The following table gives calculated values of ionisation energy and surface energy for 7 films that contain titanium. The calculations were carried out in the unnamed code at the PBEsol level.

| crystal | crystal structure | film | ionisation energy (eV) | surface energy (J/m²) |
|---|---|---|---|---|
| TiO2(001) | I4_1/amd | 16.7 Å | 6.233 | 1.19 |
| HfTiO4(001) | C2/m | 21.6 Å | 6.232 | 1.47 |
| Sc2TiSiO7(010) | Cm | 4.3 Å | 5.340 | 1.41 |
| TiPtGe(110) | half-Heusler | 8.4 Å | 4.292 | 2.15 |
| Ti2GeSnO8(010) | Immm | 9.8 Å | 7.465 | 1.12 |
| TiPdSi(110) | half-Heusler | 10.3 Å | 4.214 | 2.23 |
| HfTiSi4(110) | F222 | 6.3 Å | 4.079 | 2.38 |

Of all the crystals listed, Ti2GeSnO8(010) shows the highest ionisation energy (7.465 eV) and HfTiSi4(110) the lowest (4.079 eV). A general tendency emerges from the data, in that a lower ionisation energy is usually found in crystals with a higher surface energy. Not all crystals follow the trend, as HfTiO4(001) and Sc2TiSiO7(010) show. The surface energy is higher for HfTiO4(001) (1.47 J/m² versus 1.41 J/m²), but the ionisation energy of HfTiO4(001), 6.232 eV, is higher than that of Sc2TiSiO7(010), 5.340 eV. If only the 4 crystals that contain oxygen are considered, the average ionisation energy is 6.317 eV, whereas the other crystals give an average of 4.195 eV.